Formation energy and net spin moment per atom outside the frozen 4f shells of crystals that contain manganese

For 11 crystals that contain manganese, formation energy and net spin moment per atom outside the frozen 4f shells were calculated with PBE using VASP and are tabulated below. The mean atomic mass is not calculated but follows from the formula.

| crystal | formation energy (eV/atom) | net moment per atom, without frozen 4f (μB) | mean atomic mass (u) |
|---|---|---|---|
| SmMn2SiB (Cmcm) | -0.345 | 0.456 | 59.83 |
| Nd3MnGaS7 (P6_3) | -1.843 | 0.000 | 65.15 |
| ErMn6Sn6 (P6/mmm) | -0.119 | 0.988 | 93.01 |
| PrMnCuBi2 (P4/nmm) | -0.114 | 0.696 | 135.47 |
| NdMnGa4 (Cmcm) | -0.369 | 0.000 | 79.68 |
| ErMn6Si3P (P-6m2) | -0.508 | 1.013 | 55.65 |
| DyMnZn4 (Pmma) | -0.096 | 0.000 | 79.83 |
| DyMn6Sn6 (P6/mmm) | -0.122 | 0.989 | 92.65 |
| SmMn5Cr2C2 (Cmmm) | 0.090 | 0.168 | 55.31 |
| Tb2Mn3Zn9 (Cmcm) | -0.115 | 0.740 | 76.51 |
| DyMn4Cu5Pb2 (P4/mbm) | 0.142 | 0.000 | 92.87 |

No clear link between formation energy and net spin moment per atom outside the frozen 4f shells appears in these data.